A look at density and volume per atom in crystals of the WC type

Using VASP and LDA, we calculated the density and volume per atom for 13 crystals of the WC type, and the table shows the results. The mean atomic mass is not a calculated result. It follows directly from each crystal's formula.

| crystal | density (g/cm³) | volume per atom (Å³) | mean atomic mass (u) |
|---|---|---|---|
| MgO | 3.6 | 9.24 | 20 |
| TiC | 4.8 | 10.28 | 30 |
| TiO | 5.8 | 9.18 | 32 |
| TiAl | 4.0 | 15.72 | 37 |
| CoO | 7.3 | 8.54 | 37 |
| TiS | 4.7 | 13.99 | 40 |
| LiRh | 7.3 | 12.49 | 55 |
| YSc | 4.2 | 26.26 | 67 |
| RuMo | 11.6 | 14.10 | 99 |
| PdMo | 11.6 | 14.47 | 101 |
| TiAu | 12.7 | 16.07 | 122 |
| BiSb | 12.8 | 21.41 | 165 |
| HgW | 18.5 | 17.29 | 192 |

YSc has the largest volume per atom in the table, at 26.26 Å³, and CoO the smallest, at 8.54 Å³. Here volume per atom and mean atomic mass go hand in hand. Where the volume per atom is larger, the mean atomic mass is usually higher too. YSc and TiAu go against this trend. YSc has the larger volume per atom (26.26 Å³ against 16.07 Å³), yet its mean atomic mass is lower, at 67 u against 122 u. A further case involves TiC and CoO: although TiC has the larger volume per atom, 10.28 Å³ to the 8.54 Å³ of CoO, the mean atomic mass of TiC is lower, 30 u against 37 u.